The table lists the effective hole mass, density and band gap of 13 crystals of space group P1, all calculated with PBEsol in VASP.

| crystal | hole mass (mₑ) | density (g/cm³) | band gap (eV) |
|---|---|---|---|
| ScGaSiGeO7 | 2.89 | 4.37 | 3.84 |
| Mg5ZnAl4N8 | 1.81 | 3.39 | 2.39 |
| Li6Sb2Se3S3 | 1.12 | 3.52 | 1.83 |
| AlGa3Te2Se2S2 | 0.46 | 4.47 | 1.68 |
| Cd4Si3GeN8 | 1.05 | 6.14 | 1.52 |
| Ba3SrSn4O8 | 0.84 | 6.06 | 1.46 |
| Sn4Se7S | 0.34 | 4.89 | 1.05 |
| AlGaIn2Se6 | 0.40 | 4.95 | 0.77 |
| ZnCd2HgS4 | 0.27 | 5.48 | 0.74 |
| Y2Sc2InN5 | 0.87 | 5.89 | 0.70 |
| CdPb3Te2SeS | 0.24 | 8.01 | 0.45 |
| Zn6Te2Se3S | 0.41 | 5.95 | 0.42 |
| GePbBi2Te5 | 0.19 | 7.47 | 0.31 |

Of all entries, ScGaSiGeO7 shows the largest effective hole mass and GePbBi2Te5 the smallest, with 2.89 mₑ and 0.19 mₑ respectively. Crystals with a larger effective hole mass mostly have a larger band gap as well. An exception is Y2Sc2InN5 against Sn4Se7S: Y2Sc2InN5 has the larger effective hole mass of the two (0.87 mₑ against 0.34 mₑ), yet its band gap of 0.70 eV is smaller than that of Sn4Se7S (1.05 eV). Likewise, Zn6Te2Se3S has a larger effective hole mass than ZnCd2HgS4 (0.41 mₑ and 0.27 mₑ, respectively), but the band gap of Zn6Te2Se3S is smaller, at 0.42 eV against 0.74 eV. On average, the effective hole mass is 0.33 mₑ for the 4 crystals that contain tellurium and 1.07 mₑ for the rest.

Usually, PBEsol gives band gaps that are smaller than those measured.